**Mean nearest-neighbour distance and density of crystals of space group R-3m**

The table lists mean nearest-neighbour distance and density for 16 crystals of space group R-3m. All values were calculated at the AM05 level with Quantum ESPRESSO.

```
crystal  mean nearest-neighbour distance (Å)  density (g/cm³)
Bi                                    3.0780             9.96
Au                                    2.8629            19.29
AuPt                                  2.8020            20.56
AgPt                                  2.7602            16.26
ZnAu                                  2.7264            14.07
PtRu                                  2.7065            17.46
PdRh                                  2.7029            12.42
CuPt                                  2.6303            16.13
RbLaO2                                2.5894             5.42
ZrNbC2                                2.2570             7.34
ScNbC2                                2.2346             5.87
TiNbC2                                2.1768             6.55
NbVC2                                 2.1228             7.06
NaAlO2                                2.0490             3.53
LiAlO2                                1.9686             3.36
CaCN2                                 1.5428             2.29
```

A higher density mostly goes with a larger mean nearest-neighbour distance. PtRu departs from the tendency relative to Bi: density 17.46 g/cm³ against 9.96 g/cm³, mean nearest-neighbour distance 2.7065 Å against 3.0780 Å. Its mean nearest-neighbour distance is thus smaller although its density is higher. Another case: NbVC2 has a higher density than RbLaO2 (7.06 g/cm³ vs. 5.42 g/cm³), while the mean nearest-neighbour distance of NbVC2 (2.1228 Å) is smaller than that of RbLaO2 (2.5894 Å). Density: maximum 20.56 g/cm³ for AuPt, minimum 2.29 g/cm³ for CaCN2. The series CuPt 16.13 g/cm³, AgPt 16.26 g/cm³, AuPt 20.56 g/cm³ differs in a single element, taken from successive rows of one group. Density increases throughout. Mean density: 17.60 g/cm³ for the 4 crystals that contain platinum, 8.10 g/cm³ for the rest.